We calculate the maximum atomic spin moments of 13 crystals that contain copper with r2SCAN in the unnamed code, and the table below gives the results. The crystal structures come from an earlier relaxation with PBEsol. The formula alone gives the mean atomic mass, so this column is not a calculated result.

| crystal | structure | max. spin moment of an atom (μB) | mean atomic mass (u) |
|---|---|---|---|
| Ta4Co6CuRh | Cm | 1.6 | 103.7 |
| CrCuTe2 | P4/mmm | 3.6 | 92.7 |
| In2CoCu | P4/mmm | 0.9 | 88.0 |
| CoCuAgRh | P1 | 2.2 | 83.3 |
| VGaCu2Se4 | I-4 | 1.8 | 70.5 |
| Ni3Cu | Cu3Au type | 0.6 | 59.9 |
| Co3Ni4Cu | P2/m | 2.0 | 59.4 |
| FeCu2SnS4 | Fmm2 | 3.1 | 53.7 |
| Cu2F3 | R-3c | 0.4 | 36.8 |
| Cu2As2O7 | C2/m | 0.7 | 35.4 |
| CuSeO4 | Cmcm | 0.7 | 34.4 |
| Mg14FeCuO16 | P4/mmm | 3.7 | 22.4 |
| Mg14MnCuO16 | P4/mmm | 3.9 | 22.3 |

In this table, mean atomic mass and maximum atomic spin moment show no clear relation. Mg14MnCuO16 has the largest maximum atomic spin moment in the table, 3.9 μB, and Cu2F3 has the smallest maximum atomic spin moment, 0.4 μB.